I calculated the volume per atom and minimum direct gap of 8 crystals that contain phosphorus with LAK in VASP 6.6.1, and the table below lists the results. I took the mean atomic mass from the formula, not from the calculations.

| crystal | structure | mean atomic mass (u) | volume per atom (Å³) | minimum direct gap (eV) |
|---|---|---|---|---|
| In3BAs2P2 | Pmm2 | 70.88 | 23.85 | 0.468 |
| Ga4SbP3 | Amm2 | 61.70 | 23.26 | 0.513 |
| Ga4SbP3 | P6_3mc | 61.70 | 23.14 | 1.130 |
| RuP4 | P2_1/c | 44.99 | 16.00 | 1.340 |
| AlGaIn2P4 | P3m1 | 56.28 | 23.76 | 1.465 |
| Y2CuPSe2 | I-4m2 | 71.71 | 29.29 | 1.505 |
| AlInP2 | Pmn2_1 | 50.94 | 23.53 | 2.236 |
| GaAlP2 | Pmn2_1 | 39.66 | 20.91 | 2.243 |

The mean atomic mass and the volume per atom tend to rise together in this table, although a few rows break the pattern. Ga4SbP3 (P6_3mc) and AlInP2 do not fit the trend: mean atomic mass 61.70 u against 50.94 u, yet volume per atom 23.14 Å³ against 23.53 Å³, so the volume per atom of Ga4SbP3 (P6_3mc) is smaller.